Below are the density, mean nearest-neighbour distance and minimum direct gap of 9 crystals that contain gallium. They were calculated with GPAW, using PBE+D3(BJ). The mean atomic mass was not a result of the calculations. It followed directly from the formula.

```
crystal,mean atomic mass (u),density (g/cm³),mean nearest-neighbour distance (Å),minimum direct gap (eV)
AlGa3Sb4 (P3m1),90.4,5.2,2.653,0.17
YGaSe3 (P3m1),79.1,5.0,2.556,0.34
GaIn2P3 (P3m1),65.4,4.6,2.459,0.58
Al2Ga6TeSe7 (P3m1),72.0,4.7,2.483,0.59
Ga3InSe2S2 (Pm),68.3,4.6,2.420,0.99
AlGaTe2 (P3m1),88.0,4.9,2.581,0.99
Al2GaP3 (P3m1),36.1,2.9,2.363,2.16
AlGa3O6 (Cm),33.2,5.2,1.894,2.34
TaGaCl8 (P2),53.4,3.2,2.253,2.74
```

As a tendency, the mean atomic mass was higher for crystals with a larger mean nearest-neighbour distance. One exception was GaIn2P3: its mean nearest-neighbour distance was larger than that of Ga3InSe2S2 (2.459 Å against 2.420 Å), yet its mean atomic mass was lower (65.4 u against 68.3 u). At 2.653 Å, AlGa3Sb4 showed the largest mean nearest-neighbour distance of the table. AlGa3O6 showed the smallest mean nearest-neighbour distance, at 1.894 Å.